For 13 point defects in crystals that contain gallium, the maximum shift of a host atom and defect formation energy were computed with VASP using PBEsol. The values are collected in the table below.

```
crystal      crystal structure                                                      defect  max. shift of a host atom (Å)  defect formation energy (eV)
Al2GaAs3                  P3m1           As-on-Al antisite (site 2 of 2), cell of 24 atoms                            0.1                         2.156
ZnGaTlO4                   R3m                         Tl-on-Ga antisite, cell of 28 atoms                            0.2                         3.689
GaIn3Sb3P                 Amm2                                 P vacancy, cell of 31 atoms                            0.6                         2.040
AlGa7P8                   P3m1           Al-on-Ga antisite (site 6 of 7), cell of 48 atoms                            0.0                        −0.335
GaAlP2                   P-4m2                                 P vacancy, cell of 31 atoms                            0.2                         3.782
Al4GaAsP4                   Cm            Al-on-P antisite (site 2 of 4), cell of 30 atoms                            0.2                         4.401
GaAlN2                      Cm                   N vacancy (site 4 of 6), cell of 23 atoms                            0.1                         4.545
Al3GaSb4                 P-43m                         Sb-on-Al antisite, cell of 32 atoms                            0.3                         1.734
Ga3In2Sb2P3                R3m  P-on-Sb antisite (next to 3 Ga and 1 In), cell of 30 atoms                            0.3                        −0.524
AlGa3In2N6                  Cm                  Ga vacancy (site 3 of 3), cell of 23 atoms                            0.2                         7.394
MgGaN                   P4/nmm                         Ga-on-Mg antisite, cell of 24 atoms                            0.1                         1.606
AlGa3O6                     Cm                           Li interstitial, cell of 31 atoms                            0.3                         0.953
Al3Ga2In3N8               P3m1           Al-on-Ga antisite (site 2 of 2), cell of 48 atoms                            0.1                        −1.700
```

Across these crystals, defect formation energy and maximum shift of a host atom appear to vary independently of one another. The highest defect formation energy in the table, 7.394 eV, belongs to the Ga vacancy in AlGa3In2N6, whereas the Al-on-Ga antisite in Al3Ga2In3N8 has the lowest, −1.700 eV. Defect energies in this section are for neutral defects, with atoms exchanged with the pure elements.